### Computed maximum atomic spin moment and band gap on the k-point mesh in a set of crystals of space group C2/m that contain oxygen

Listed here are 15 crystals of space group C2/m that contain oxygen together with their maximum atomic spin moment and band gap on the k-point mesh. The values were computed with PBE+U in VASP 6.6.1. Zero stands for any gap under 0.1 eV. Not all of these crystals are known to be obtainable. Such calculations cannot decide this, and some exist only in calculation.

```
crystal      max. spin moment of an atom (μB)  gap on the k-point mesh (eV)
K4V2NiO6                                  1.7                           1.3
K2Ni3PdO6                                 1.7                           1.6
Sr2NiP2O8                                 1.8                           2.7
CrSn9O20                                  2.2                           0.7
Li3Co2RuO6                                2.6                           0.5
SrCoC2O6                                  2.8                           2.8
Li7Cr5O12                                 3.0                           0.9
Ba2MnCr2O8                                3.2                           0.7
Mn2Co3NiO6                                4.1                           0.0
Sr6FeIr2O12                               4.2                           0.0
Li4TiFe3O8                                4.3                           1.0
Na2Cr3FeO8                                4.3                           0.5
RbNa7Mn2O6                                4.4                           0.5
Mn3FeNi3O8                                4.5                           0.0
VMn3Sn2O8                                 4.6                           0.0
```

In general, the band gap on the k-point mesh is smaller where the maximum atomic spin moment is larger. Li4TiFe3O8 and Li3Co2RuO6 do not follow the tendency. The maximum atomic spin moment is 4.3 μB for Li4TiFe3O8 and 2.6 μB for Li3Co2RuO6, so larger for Li4TiFe3O8, while the band gap on the k-point mesh of Li4TiFe3O8 (1.0 eV) is larger than that of Li3Co2RuO6 (0.5 eV). Averaged over the 4 crystals that contain iron, the maximum atomic spin moment is 4.3 μB, against 2.9 μB for the remaining crystals.